**Results for crystals that contain vanadium: net spin moment per atom, degree of spin polarisation near the Fermi level and density of states near the Fermi level**

The table lists the net spin moment per atom, degree of spin polarisation near the Fermi level and density of states near the Fermi level of 8 crystals that contain vanadium, calculated with LDA in GPAW 26.7.0. Before these calculations, we relax all crystal structures with PBEsol.

| crystal | structure | net moment per atom (μB) | degree of spin polarisation (%) | DOS within 0.2 eV of the Fermi level (states/eV per atom) |
|---|---|---|---|---|
| Mg4VN4 | P-43m | 0.110 | 93.46 | 0.37 |
| VW4N5 | I4/m | 0.204 | 52.23 | 0.57 |
| VGe2Sn | P-4m2 | 0.192 | 62.41 | 0.79 |
| VPtSi | half-Heusler | 0.320 | 86.31 | 0.86 |
| V2NiPtSi2 | R3m | 0.312 | 75.62 | 1.02 |
| ScVZn2 | P4/mmm | 0.248 | 6.87 | 1.07 |
| TiVSi | half-Heusler | 1.033 | 35.75 | 1.21 |
| VCo2Ge | Heusler | 0.557 | 9.30 | 1.40 |

- The net spin moment per atom ranges from 0.110 μB for Mg4VN4 to 1.033 μB for TiVSi.
- Where the density of states near the Fermi level is higher, the net spin moment per atom is mostly larger too.
- ScVZn2 departs from this tendency: its density of states near the Fermi level is higher than that of VPtSi (1.07 states/eV per atom against 0.86 states/eV per atom), yet its net spin moment per atom is smaller (0.248 μB against 0.320 μB).